# Calculated formation energy and volume per atom of crystals that contain gallium

Below are calculated values of formation energy and volume per atom for 11 crystals that contain gallium. The calculations used PBE+D3(BJ) in VASP.

| crystal | structure | formation energy (eV/atom) | volume per atom (Å³) |
|---|---|---|---|
| Ga3In5Te2Se2S4 | P3m1 | -0.47 | 27.16 |
| VGaTe4 | P2/m | -0.17 | 25.55 |
| Ga3InN4 | P3m1 | -0.36 | 12.54 |
| AlGa3B4As4N4 | P-6m2 | 0.09 | 15.56 |
| GaTlS2 | P-6m2 | -0.40 | 24.42 |
| Ga4SbAs2P | Amm2 | -0.23 | 23.65 |
| Li3Al2GaS6 | C2 | -1.09 | 18.45 |
| Ga2CdGeO6 | P-3m1 | -1.51 | 12.00 |
| AlGaSbN | R3m | -0.11 | 17.83 |
| GaSb3Te4Se2 | Cm | -0.19 | 28.46 |
| GaSbP2 | P3m1 | 0.06 | 25.05 |

The formation energy ranges from -1.51 eV/atom for Ga2CdGeO6 to 0.09 eV/atom for AlGa3B4As4N4. No clear link between volume per atom and formation energy appears here. The mean formation energy is -0.12 eV/atom for the 4 crystals that contain antimony. It is -0.56 eV/atom for the remaining ones.